Density and lattice parameter a, computed for crystals with the half-Heusler structure that contain tin

For 9 crystals with the half-Heusler structure that contain tin, this entry gives density and lattice parameter a as obtained from PET-MAD-S 1.6 calculations in UPET 0.3.1.

| crystal | density (g/cm³) | a (Å) |
|---|---|---|
| MgCuSn | 5.81 | 6.1815 |
| ScCuSn | 6.34 | 6.1962 |
| LiMgSn | 3.76 | 6.4196 |
| InPtSn | 10.75 | 6.4210 |
| LuAuSn | 11.43 | 6.5812 |
| LiInSn | 5.34 | 6.6895 |
| NaScSn | 4.03 | 6.7515 |
| ScInSn | 5.86 | 6.8102 |
| KInSn | 4.49 | 7.3882 |

LuAuSn shows the highest density in the table (11.43 g/cm³), while LiMgSn shows the lowest (3.76 g/cm³). No clear relation between lattice parameter a and density appears in this table. Similar lattice parameter a does not imply similar density: LiMgSn (6.4196 Å, 3.76 g/cm³) and InPtSn (6.4210 Å, 10.75 g/cm³) show this.